The table lists the minimum optical phonon frequency, density and volume per atom of 12 crystals that contain gallium, calculated with SevenNet-0 in SevenNet.

| crystal | structure | min. optical phonon at Γ (cm⁻¹) | density (g/cm³) | volume per atom (Å³) |
|---|---|---|---|---|
| BeGa2P2S | P-6m2 | -100.2 | 3.431 | 19.6 |
| GaInTe3 | P6_3/mmc | -62.3 | 5.714 | 33.0 |
| Gd2GaAu2Sb | P-6m2 | -56.3 | 10.665 | 23.4 |
| LaGaIn | P-6m2 | -42.7 | 6.650 | 26.9 |
| GaPt2Re | Heusler | 28.4 | 17.037 | 15.7 |
| Al3Ga2As4P | R3m | 48.3 | 3.970 | 23.0 |
| LiGa2Au | Heusler | 79.0 | 8.699 | 16.4 |
| GaBAs2 | R3m | 89.1 | 5.251 | 18.2 |
| ZnGa4CdO8 | F-43m | 114.7 | 6.087 | 11.4 |
| GaInO3 | R-3 | 121.3 | 6.660 | 11.6 |
| YAlGaN3 | P2_1 | 127.2 | 4.813 | 13.1 |
| GaAlN2 | R-3m | 194.3 | 5.795 | 8.9 |

A higher minimum optical phonon frequency mostly goes with a smaller volume per atom. One departure from this is found for LaGaIn compared with BeGa2P2S. The minimum optical phonon frequency is higher for LaGaIn (-42.7 cm⁻¹ against -100.2 cm⁻¹), but the volume per atom is larger (26.9 Å³ against 19.6 Å³).

Of the crystals listed, GaAlN2 has the highest minimum optical phonon frequency, at 194.3 cm⁻¹, and BeGa2P2S the lowest, at -100.2 cm⁻¹. The 3 crystals that contain aluminium have a mean minimum optical phonon frequency of 123.3 cm⁻¹, the others one of 19.0 cm⁻¹. The phonon frequencies are tabulated with imaginary values shown as negative. Any such value implies that the structure, in this form, is not stable.